The following data cover 6 films that contain mercury. For each, the table gives the electron affinity and minimum direct gap, calculated with PBE+D3 in CP2K. Before these calculations, the structures had been relaxed with another method, PBEsol.

| crystal | crystal structure | film | electron affinity (eV) | minimum direct gap (eV) |
|---|---|---|---|---|
| Hg2P3Cl(001) | C2/c | 11.2 Å | 4.766 | 0.420 |
| Hg6Te5Se(010) | Cm | 6.8 Å | 4.070 | 0.780 |
| HgTe(100) | zinc blende | 9.2 Å | 3.938 | 0.913 |
| ZnHg2Te2S(010) | Imm2 | 4.4 Å | 3.391 | 1.084 |
| Hg2SeS(11-20) | P3m1 | 4.3 Å | 3.956 | 1.584 |
| CdHgTeSe(11-20) | R3m | 4.5 Å | 3.589 | 1.653 |

The electron affinity ranges from 3.391 eV for ZnHg2Te2S(010) to 4.766 eV for Hg2P3Cl(001). Broadly, the minimum direct gap moves against the electron affinity: a larger electron affinity mostly goes with a smaller minimum direct gap. One exception is Hg2SeS(11-20). Its electron affinity is larger than that of HgTe(100) (3.956 eV against 3.938 eV), yet its minimum direct gap is larger (1.584 eV against 0.913 eV). The electron affinity hardly differs between HgTe(100) and Hg2SeS(11-20), at 3.938 eV and 3.956 eV. Their minimum direct gaps, 0.913 eV and 1.584 eV, differ clearly.